For 15 crystals that contain calcium, the shear modulus, mean nearest-neighbour distance and transverse speed of sound were calculated with PET-MAD-S 1.6 in UPET and are given in the table. No calculation lies behind the mean atomic mass. The formula fixes it.

| crystal | structure | shear modulus (GPa) | mean nearest-neighbour distance (Å) | transverse speed of sound (km/s) | mean atomic mass (u) |
|---|---|---|---|---|---|
| Ca2InAgSe4 | I-42m | 4.20 | 2.6759 | 1.02 | 77.34 |
| CaMg2CdS4 | Cm | 13.75 | 2.4923 | 2.26 | 41.17 |
| SrCa3Zn2As4 | Amm2 | 14.17 | 2.5524 | 1.97 | 63.83 |
| CaSnNCl | R3m | 14.56 | 2.4816 | 1.91 | 52.06 |
| Ca2ZnAg | Amm2 | 15.77 | 2.9340 | 2.00 | 63.35 |
| BaCa3Cl4F4 | I4mm | 20.15 | 2.5919 | 2.41 | 39.61 |
| Ca2AgPb | Amm2 | 20.25 | 3.1683 | 1.89 | 98.81 |
| CaPbF4 | P2_1/m | 22.23 | 2.3447 | 1.89 | 53.88 |
| Ca3SnTe4 | Pm-3m | 26.29 | 3.1871 | 2.34 | 93.67 |
| Ca3PCl3 | Pm-3m | 29.43 | 2.8431 | 3.56 | 36.79 |
| Ca2Mg4As3N | Cm | 34.33 | 2.4804 | 3.23 | 41.61 |
| CaZn3Cu2 | P6/mmm | 37.27 | 2.6113 | 2.44 | 60.55 |
| Ca12AsP3N4 | Pm | 42.14 | 2.5080 | 3.88 | 35.24 |
| CaMgHN | I-4m2 | 54.53 | 2.2481 | 4.68 | 19.85 |
| CaO | rock salt | 77.94 | 2.3992 | 4.81 | 28.04 |

As a rule, a higher transverse speed of sound goes with a higher shear modulus, though not in every case. Compare CaMg2CdS4 with Ca2AgPb: transverse speed of sound 2.26 km/s against 1.89 km/s, shear modulus 13.75 GPa against 20.25 GPa. The transverse speed of sound of CaMg2CdS4 is higher, yet its shear modulus is lower. Shear modulus ranges from 4.20 GPa for Ca2InAgSe4 to 77.94 GPa for CaO.

Some of these crystals exist only on paper. Calculations of this kind cannot tell which ones can be made.